Volume per atom and bulk modulus of crystals that contain tin

Values of volume per atom and bulk modulus for 12 crystals that contain tin are given below. They were calculated with the unnamed plane-wave code at the rVV10 level.

```
crystal       structure  volume per atom (Å³)  bulk modulus (GPa)
SnSiO4             Cmmm                10.298               220.6
MgSn3O4            Amm2                18.477                34.1
Cu2SnCl6            R-3                23.375                20.6
GeSnS2           Pmc2_1                24.041                31.8
GeSnS2           Pmn2_1                24.055                31.3
SnS           NiAs type                26.004                52.1
Ge2Sn2TeSe2S         Pm                27.445                27.6
Ge7SnTe4             Cm                30.206                35.8
ScSn2SbTe5         P3m1                32.981                38.6
GeSnTe           P2_1/m                33.243                34.3
Ge3Sn5Te4            Cm                34.397                32.4
GeSnI4             P2/m                39.273                18.5
```

In this table the bulk modulus and the volume per atom show no clear relation. The highest bulk modulus is found for SnSiO4, with 220.6 GPa. The lowest is found for GeSnI4, with 18.5 GPa.